## Table of surface energy, net spin moment per atom, work function and density of states near the Fermi level for films that contain nitrogen

For each of 8 films that contain nitrogen, the table shows the surface energy, net spin moment per atom, work function and density of states near the Fermi level. These figures were computed with PBEsol, using GPAW 26.7.0.

| crystal | crystal structure | film | surface energy (J/m²) | net moment per atom (μB) | work function (eV) | DOS within 0.2 eV of the Fermi level (states/eV per atom) |
|---|---|---|---|---|---|---|
| VFe2N3(11-20) | P3m1 | 6.0 Å | 1.8 | 0.101 | 4.9 | 0.801 |
| TiN(11-20) | WC type | 5.7 Å | 2.6 | 0.175 | 4.0 | 0.640 |
| HfVN2(11-20) | P-6m2 | 8.9 Å | 1.7 | 0.174 | 2.9 | 0.616 |
| Zr2Ti2VN5(010) | Imm2 | 6.5 Å | 1.4 | 0.000 | 2.8 | 0.520 |
| TiCrN2(110) | P4/mmm | 6.2 Å | 1.4 | 0.685 | 3.5 | 0.507 |
| HfTaCrN3(010) | Imm2 | 6.5 Å | 1.4 | 0.390 | 3.2 | 0.399 |
| ZrCrN2(110) | P4/mmm | 6.6 Å | 1.4 | 0.757 | 3.0 | 0.295 |
| HfTiCrN3(110) | I4mm | 6.5 Å | 1.4 | 0.434 | 2.9 | 0.278 |

The density of states near the Fermi level mostly runs against the net spin moment per atom. A larger net spin moment per atom usually comes with a lower density of states near the Fermi level. Compare TiN(11-20) with Zr2Ti2VN5(010). With 0.175 μB against 0.000 μB, TiN(11-20) has the larger net spin moment per atom. Its density of states near the Fermi level, however, is higher, at 0.640 states/eV per atom against 0.520 states/eV per atom. The net spin moment per atom is largest for ZrCrN2(110), at 0.757 μB, and smallest for Zr2Ti2VN5(010), at 0.000 μB.